## Calculated maximum shift of a host atom and defect formation energy of fluorine interstitials

This table collects the calculated maximum shift of a host atom and defect formation energy of 12 fluorine interstitials. All values come from SevenNet-0 calculations carried out in SevenNet.

| crystal | crystal structure | defect | max. shift of a host atom (Å) | defect formation energy (eV) |
|---|---|---|---|---|
| ScAl2InO6 | R3 | F interstitial, cell of 41 atoms | 1.116 | 1.2 |
| Si5Sn | I-4m2 | F interstitial, cell of 31 atoms | 0.068 | -1.6 |
| ZnAl3GaCdO8 | R3m | F interstitial, cell of 29 atoms | 1.138 | 1.0 |
| SnTe | rock salt | F interstitial, cell of 33 atoms | 0.377 | -2.4 |
| ZnCdHgS3 | P3m1 | F interstitial, cell of 25 atoms | 0.136 | -1.7 |
| MgZnO2 | P3m1 | F interstitial, cell of 37 atoms | 0.177 | -1.0 |
| Al2O3 | C2/m | F interstitial, cell of 31 atoms | 0.494 | 0.4 |
| BeO | wurtzite | F interstitial, cell of 37 atoms | 1.111 | 2.9 |
| SiGeO4 | Cmmm | F interstitial, cell of 25 atoms | 0.713 | 2.8 |
| GaIn3O6 | R3 | F interstitial, cell of 41 atoms | 0.189 | -0.1 |
| ZrHfGe2O8 | I-4 | F interstitial, cell of 25 atoms | 0.644 | 1.5 |
| NaLi3S2 | Fd-3m | F interstitial, cell of 25 atoms | 0.439 | -2.4 |

The 8 crystals that contain oxygen have a mean defect formation energy of 1.1 eV, against -2.0 eV for the rest. On the whole, a larger maximum shift of a host atom goes with a higher defect formation energy. Compare the F interstitial in ZnAl3GaCdO8 with the F interstitial in SiGeO4: the maximum shift of a host atom is 1.138 Å for the F interstitial in ZnAl3GaCdO8 and 0.713 Å for the F interstitial in SiGeO4, so larger for the F interstitial in ZnAl3GaCdO8, whereas the defect formation energy of the F interstitial in ZnAl3GaCdO8, 1.0 eV, is lower than that of the F interstitial in SiGeO4, 2.8 eV. Another exception is found for the F interstitial in NaLi3S2 and the F interstitial in MgZnO2. Of the two, the F interstitial in NaLi3S2 has the larger maximum shift of a host atom, at 0.439 Å against 0.177 Å, but its defect formation energy (-2.4 eV) is lower than that of the F interstitial in MgZnO2 (-1.0 eV).